For 7 crystals that contain tellurium, the shear modulus, longitudinal speed of sound, Poisson's ratio and formation energy given below were calculated with optPBE-vdW, using VASP 6.6.1.

| crystal | shear modulus (GPa) | longitudinal speed of sound (km/s) | Poisson's ratio | formation energy (eV/atom) |
|---|---|---|---|---|
| ZnBeTe2 (P3m1) | 27.6 | 4.042 | 0.26 | -0.3984 |
| Sn4TeSeS6 (R3m) | 21.7 | 3.775 | 0.25 | -0.4142 |
| Zn2AlAgTe4 (I-42m) | 18.2 | 3.558 | 0.31 | -0.4164 |
| Zn2AlAuTe4 (I-42m) | 19.3 | 3.457 | 0.31 | -0.3816 |
| NaZn2AlTe4 (I-42m) | 11.8 | 3.361 | 0.35 | -0.5598 |
| AlAuTe2 (I-42d) | 17.3 | 3.334 | 0.34 | -0.2940 |
| NaAlTe2 (I-42d) | 7.5 | 2.989 | 0.35 | -0.7334 |

Of the crystals listed, ZnBeTe2 has the highest longitudinal speed of sound (4.042 km/s) and NaAlTe2 the lowest (2.989 km/s). The table shows a tendency for the shear modulus to rise with the longitudinal speed of sound. Zn2AlAgTe4 departs from this tendency: its longitudinal speed of sound is higher than that of Zn2AlAuTe4 (3.558 km/s against 3.457 km/s), yet its shear modulus is lower (18.2 GPa against 19.3 GPa).